**Crystals that contain cobalt: shear modulus and mean nearest-neighbour distance**

Calculated values of the shear modulus and mean nearest-neighbour distance for 8 crystals that contain cobalt are collected in the table. The calculations used MEAM in LAMMPS 22 Jul 2025. Only the formula is needed for the mean atomic mass, so it does not depend on the calculations.

| crystal | mean atomic mass (u) | shear modulus (GPa) | mean nearest-neighbour distance (Å) |
|---|---|---|---|
| Cr5Co (Cmmm) | 53.15 | 78 | 2.432 |
| Fe6Co (C2/m) | 56.29 | 81 | 2.462 |
| MnFe4Co2 (Fmm2) | 56.60 | 70 | 2.458 |
| Fe2CoNi (I-4m2) | 57.33 | 67 | 2.524 |
| Fe7Co6Ni (P2/m) | 57.37 | 76 | 2.468 |
| Fe2CoNi2 (I4mm) | 57.60 | 70 | 2.493 |
| MnCo3 (Pmm2) | 57.93 | 71 | 2.500 |
| Co4Pd (I4/mmm) | 68.43 | 105 | 2.517 |

In this table, no clear link between the mean nearest-neighbour distance and the shear modulus can be seen. Grouping the crystals helps here: the 5 that contain iron have a mean shear modulus of 73 GPa, the rest a mean of 85 GPa. The shear modulus ranges from 67 GPa for Fe2CoNi to 105 GPa for Co4Pd.